### Crystals that contain antimony, computed volume per atom and formation energy

This table holds calculated volume per atom and formation energy for 20 crystals that contain antimony. The calculations used optB88-vdW as implemented in SIESTA 5.4.2. Mean atomic mass: from the formula, not computed. Whether each crystal can actually be made is not settled by these calculations. Some are known only on paper.

```
crystal	structure	volume per atom (Å³)	formation energy (eV/atom)	mean atomic mass (u)
Na6ZnSb2	C2/m	28.2	-0.316	50
Al3BiSb2	I-4m2	31.6	-0.182	89
GaSbTeSe2	Cm	27.7	-0.291	95
In2SbAs	P3m1	33.4	-0.141	107
Pb2SbAsTe5	P3m1	33.7	-0.214	139
Ge2Sb4Te5Se3	R3m	29.8	-0.038	108
InSb	Cmcm	30.3	-0.019	118
Sb2O3	Pccn	16.7	-1.431	58
Na4Au2SbAs	Amm2	24.3	-0.498	85
GeBiSbSe4	Cm	27.7	-0.339	103
Al4SbN3	Cm	15.3	-0.926	34
Ga3InSbP3	Pmm2	24.7	-0.256	67
In4SbAs3	P3m1	31.7	-0.187	101
Cu4SbAs	P4mm	15.8	0.108	75
Sn2SbAsTe5	P3m1	32.8	-0.177	119
Ba3SbN	P6_3/mmc	33.3	-1.209	110
V2AgSbO6	R3	12.9	-1.959	43
GeBiSbS4	Cm	24.6	-0.524	76
AlSbO4	P6_3mc	24.8	-1.674	35
InAg9Sb2	P-6m2	20.3	0.138	111
```

The largest volume per atom belongs to Pb2SbAsTe5, at 33.7 Å³. The smallest volume per atom belongs to V2AgSbO6, at 12.9 Å³. A higher mean atomic mass mostly goes with a larger volume per atom in this table. Compare InAg9Sb2 and Na6ZnSb2: mean atomic mass 111 u against 50 u, volume per atom 20.3 Å³ against 28.2 Å³. Despite the higher mean atomic mass, InAg9Sb2 has the smaller volume per atom. Cu4SbAs compared with AlSbO4 is an exception too. Although the mean atomic mass of Cu4SbAs is higher (75 u against 35 u), its volume per atom is smaller: 15.8 Å³ against 24.8 Å³. The 3 crystals that contain oxygen have a mean volume per atom of 18.1 Å³, the others one of 27.4 Å³.